Below are the electron affinity, ionisation energy and band gap of 8 films with (0001) faces. They come from PBE calculations in CP2K. Before these calculations, all structures had been relaxed with PBEsol.

| crystal | crystal structure | film | electron affinity (eV) | ionisation energy (eV) | band gap (eV) |
|---|---|---|---|---|---|
| Li3Bi(0001) | P6_3/mmc | 12.7 Å | 2.306 | 2.970 | 0.7 |
| Mg2Pt3O8(0001) | R-3m | 14.5 Å | 5.285 | 6.646 | 1.4 |
| Na3Sb(0001) | P6_3/mmc | 9.5 Å | 2.232 | 2.874 | 0.6 |
| GeO2(0001) | P3_221 | 15.2 Å | 4.880 | 8.364 | 3.5 |
| TiNiO3(0001) | R-3 | 9.0 Å | 6.457 | 7.274 | 0.8 |
| Sr3GaN3(0001) | P6_3/m | 10.7 Å | 2.628 | 3.406 | 0.8 |
| Ge(0001) | P6_3/mmc | 13.1 Å, H-capped | 4.092 | 4.310 | 0.2 |
| LaCl3(0001) | P6_3/m | 6.5 Å | 2.693 | 6.755 | 4.1 |

For electron affinity, TiNiO3(0001) stands at the top with 6.457 eV. Na3Sb(0001) stands at the bottom with 2.232 eV. A trend links the two properties. When the ionisation energy is higher, the electron affinity is usually larger as well. GeO2(0001) and Mg2Pt3O8(0001) go against this trend. The ionisation energy of GeO2(0001) is higher (8.364 eV against 6.646 eV). Yet its electron affinity is smaller: 4.880 eV against 5.285 eV. On average, the electron affinity is 5.541 eV for the 3 crystals that contain oxygen. For the rest, it is 2.790 eV. Mg2Pt3O8(0001) and LaCl3(0001) have nearly the same ionisation energy, 6.646 eV and 6.755 eV. Their electron affinities differ clearly: 5.285 eV and 2.693 eV.